Crystals that contain oxygen, calculated band gap, extinction coefficient at 193 nm and median optical transition energy

This table gives 6 crystals that contain oxygen with their band gap, extinction coefficient at 193 nm and median optical transition energy, calculated in VASP 6.6.1 with MVS. Relaxation of the structures was done earlier, with r2SCAN+rVV10.

| crystal | structure | band gap (eV) | extinction coefficient at 193 nm | median optical transition energy (eV) |
|---|---|---|---|---|
| Sn2O3 | R-3 | 2.544 | 0.700 | 6.5 |
| Ge2O3 | R-3 | 3.322 | 0.715 | 8.6 |
| GeSnO3 | R-3 | 3.091 | 0.742 | 7.9 |
| PdGeO3 | C2/m | 0.756 | 1.202 | 6.2 |
| GePb5O8 | P-1 | 2.807 | 1.236 | 5.9 |
| SnPb5O8 | P-1 | 3.049 | 1.308 | 6.0 |

Of all entries, SnPb5O8 has the highest extinction coefficient at 193 nm, 1.308, and Sn2O3 the lowest extinction coefficient at 193 nm, 0.700. Crystals with a higher median optical transition energy mostly have a lower extinction coefficient at 193 nm, with some exceptions. Compare Ge2O3 and Sn2O3. Ge2O3 has a higher median optical transition energy (8.6 eV vs 6.5 eV), but its extinction coefficient at 193 nm is higher: 0.715 vs 0.700.